UPET calculations at the PET-MAD-S 1.6 level were carried out for 11 point defects in crystals that contain tellurium, and the resulting outward shift of the neighbours, maximum shift of a host atom and defect formation energy are tabulated below.

```
crystal      crystal structure                                                                      defect  mean outward shift of neighbours (Å)  max. shift of a host atom (Å)  defect formation energy (eV)
BiSbTe2Se                    –                                  Sb-on-Bi antisite, sheet, cell of 35 atoms                                 -0.02                          0.078                         0.313
Zn2TeS                     R3m                         Zn vacancy (next to 3 S and 1 Te), cell of 27 atoms                                  0.05                          0.218                         2.327
MgZn5Te3S3                  Pm                           Zn-on-Te antisite (site 1 of 3), cell of 24 atoms                                 -0.12                          0.204                         3.351
ZnCdHg2Te4                 I-4                                         Cd-on-Zn antisite, cell of 32 atoms                                  0.15                          0.154                         0.080
Ge3SnTe2Se2                 Pm                           Sn-on-Te antisite (6-fold site), cell of 32 atoms                                 -0.09                          0.323                         1.572
SnPbTe2                   Cmmm  Pb-on-Sn antisite, −1% biaxial strain in the (110) plane, cell of 32 atoms                                  0.03                          0.034                        -0.432
HfTeS                        –                                         Hf vacancy, sheet, cell of 35 atoms                                  0.35                          0.354                         5.390
Ga2TeSe                      –                           Ga vacancy (site 2 of 6), sheet, cell of 35 atoms                                 -0.18                          1.040                         1.592
Bi4Sb2Te9                    –                                  Bi-on-Sb antisite, sheet, cell of 30 atoms                                  0.05                          0.098                        -0.347
Pb3TeSeS                  P3m1                                          S-on-Se antisite, cell of 24 atoms                                 -0.06                          0.114                         0.015
Sb2As2Te5Se                 Cm                                 As vacancy (next to 6 Te), cell of 29 atoms                                  0.22                          0.427                         0.788
```

The maximum shift of a host atom is mostly larger where the defect formation energy is higher. This tendency is not followed by the Zn-on-Te antisite in MgZn5Te3S3 and the As vacancy in Sb2As2Te5Se. Although the Zn-on-Te antisite in MgZn5Te3S3 has the higher defect formation energy (3.351 eV against 0.788 eV), its maximum shift of a host atom is smaller (0.204 Å against 0.427 Å). The maximum shift of a host atom is 0.323 Å for the Sn-on-Te antisite in Ge3SnTe2Se2 and 1.040 Å for the Ga vacancy in Ga2TeSe, a clear difference, even though the defect formation energy is almost the same (1.572 eV and 1.592 eV).

The energies listed are for neutral defects, the atoms being exchanged with the pure elements.